## Data set: point defects in crystals that contain nitrogen and their maximum shift of a host atom, defect formation energy and outward shift of the neighbours

We consider 11 point defects in crystals that contain nitrogen. For each of them, maximum shift of a host atom, defect formation energy and outward shift of the neighbours were calculated with PET-OMat-S, using UPET.

| crystal | crystal structure | defect | max. shift of a host atom (Å) | defect formation energy (eV) | mean outward shift of neighbours (Å) |
|---|---|---|---|---|---|
| SiGe5N8 | Cc | Si-on-Ge antisite (site 1 of 5), cell of 28 atoms | 0.11 | -2.3 | -0.087 |
| NbCrN | P4/nmm | Cr-on-Nb antisite, cell of 24 atoms | 0.08 | 1.5 | -0.065 |
| ScAlGa2N4 | P-42m | Al-on-Ga antisite, cell of 32 atoms | 0.06 | -1.8 | -0.061 |
| HfMoN2 | P-6m2 | N vacancy (next to 3 Hf and 2 Mo), cell of 31 atoms | 0.09 | 2.5 | -0.049 |
| WMoN2 | Imm2 | W-on-Mo antisite (site 2 of 2), cell of 24 atoms | 0.02 | 0.4 | -0.017 |
| Hf5Nb3N8 | P2/m | Nb-on-Hf antisite (site 2 of 3), cell of 32 atoms | 0.15 | 1.5 | 0.043 |
| TiN | NiAs type | N vacancy, cell of 35 atoms | 0.11 | 2.8 | 0.046 |
| AlGaInN3 | P3m1 | Ga-on-Al antisite (site 1 of 2), cell of 36 atoms | 0.06 | 1.7 | 0.059 |
| Sc4AlN5 | C2/m | N vacancy (next to 2 Al and 4 Sc), cell of 29 atoms | 0.13 | 3.4 | 0.084 |
| ZrHfN2 | P-6m2 | Hf vacancy, cell of 35 atoms | 0.13 | 3.7 | 0.122 |
| AlGa2In2N5 | R3m | Ga vacancy (site 2 of 2), cell of 39 atoms | 0.13 | 4.2 | 0.125 |

For the Ga vacancy in AlGa2In2N5 the defect formation energy is 4.2 eV, the highest value in the table. For the Si-on-Ge antisite in SiGe5N8 it is -2.3 eV, the lowest value. There is a general trend between the outward shift of the neighbours and the defect formation energy. It is not strict, but a larger outward shift of the neighbours mostly means a higher defect formation energy. The Nb-on-Hf antisite in Hf5Nb3N8 and the N vacancy in HfMoN2 run against this tendency. Although the Nb-on-Hf antisite in Hf5Nb3N8 has the larger outward shift of the neighbours (0.043 Å, compared with -0.049 Å for the N vacancy in HfMoN2), its defect formation energy of 1.5 eV is lower than the 2.5 eV of the N vacancy in HfMoN2.